## Work function and mean nearest-neighbour distance across films that contain tungsten

Here we have 9 films that contain tungsten. For each one, the work function and mean nearest-neighbour distance were calculated with r2SCAN+SOC in the unnamed plane-wave code.

| crystal | crystal structure | film | work function (eV) | mean nearest-neighbour distance (Å) |
|---|---|---|---|---|
| Ta8W(100) | I4/mmm | 19.6 Å | 3.81 | 2.7791 |
| Ta3WMo2(101) | P4/mmm | 9.1 Å | 3.82 | 2.6904 |
| Nb2W(001) | I4/mmm | 19.4 Å | 3.84 | 2.7675 |
| Zr2WSi2(100) | P4/mbm | 6.7 Å | 3.87 | 2.5878 |
| Ta4W(100) | I4/m | 7.3 Å | 4.06 | 2.7184 |
| NbW(010) | Cmmm | 6.8 Å | 4.74 | 2.7493 |
| W3Mo(010) | Cmmm | 6.7 Å | 4.87 | 2.6811 |
| WGe2(101) | I4/mmm | 9.2 Å | 4.88 | 2.6379 |
| WB3(10-10) | R-3m | 6.0 Å | 5.39 | 1.8028 |

- The mean nearest-neighbour distance and the work function tend to go opposite ways. A larger mean nearest-neighbour distance usually comes with a smaller work function. There can be exceptions.
- Not every pair follows this. For NbW(010), the mean nearest-neighbour distance is 2.7493 Å, above the 2.6904 Å of Ta3WMo2(101). But the work function of NbW(010) is 4.74 eV, which is larger than the 3.82 eV of Ta3WMo2(101).
- Likewise for W3Mo(010) compared with Zr2WSi2(100). The larger mean nearest-neighbour distance belongs to W3Mo(010), with 2.6811 Å against 2.5878 Å. Its work function should then follow the tendency. Instead it is larger, with 4.87 eV against 3.87 eV for Zr2WSi2(100).
- Ta8W(100) has the largest mean nearest-neighbour distance here, 2.7791 Å. WB3(10-10) has the smallest, 1.8028 Å.
- The mean nearest-neighbour distance of Ta8W(100) is 2.7791 Å. That of NbW(010) is 2.7493 Å, nearly the same. But their work function values, 3.81 eV and 4.74 eV, are clearly apart.